Computed density, volume per atom and density of states near the Fermi level for crystals that contain calcium

The table below lists the density, volume per atom and density of states near the Fermi level of 11 crystals that contain calcium, which I calculated with PBEsol in VASP 6.6.1. The mean atomic mass in the table is not a result of the calculations but follows directly from the chemical formula.

```
crystal,structure,density (g/cm³),volume per atom (Å³),mean atomic mass (u),DOS within 0.2 eV of the Fermi level (states/eV per atom)
CaLaMg4,F-43m,2.786,27.4,46.03,0.648
Ca6MgTl,R-3m,2.943,33.1,58.64,0.847
Ca2LiIn,Heusler,3.023,27.7,50.48,0.553
Ca2Ge,P6_3/mmc,3.300,25.6,50.93,0.087
Ca2MgZnPd,Imm2,3.946,23.2,55.25,0.587
CaLiGa2,F-43m,4.112,18.8,46.62,0.482
CaFeO3,cubic perovskite,4.608,10.4,28.78,0.225
Ca2FeTeO6,Fm-3m,4.859,12.3,35.96,0.365
CaZn2Sb2,P-3m1,5.537,24.9,82.87,0.049
CaCd2,I4/mmm,5.964,24.6,88.30,0.429
BaCaCd2O4,P4/mmm,6.091,15.9,58.28,0.111
```

In this set, the volume per atom is largest for Ca6MgTl and smallest for CaFeO3. Crystals with a larger volume per atom tend to have a lower density, although the trend is not without exceptions.

For CaZn2Sb2 and CaLiGa2, the trend is reversed: CaZn2Sb2 has the larger volume per atom of the two (24.9 Å³ and 18.8 Å³), but the density of CaZn2Sb2 (5.537 g/cm³) is higher than that of CaLiGa2 (4.112 g/cm³). Density is the mean atomic mass divided by the volume per atom. For CaZn2Sb2 the mean atomic mass is 82.87 u and for CaLiGa2 it is 46.62 u, so CaZn2Sb2 ends up denser even though each of its atoms takes up more room. Averaged over the 3 crystals that contain oxygen, the volume per atom is 12.9 Å³. For the remaining crystals, the mean is 25.7 Å³.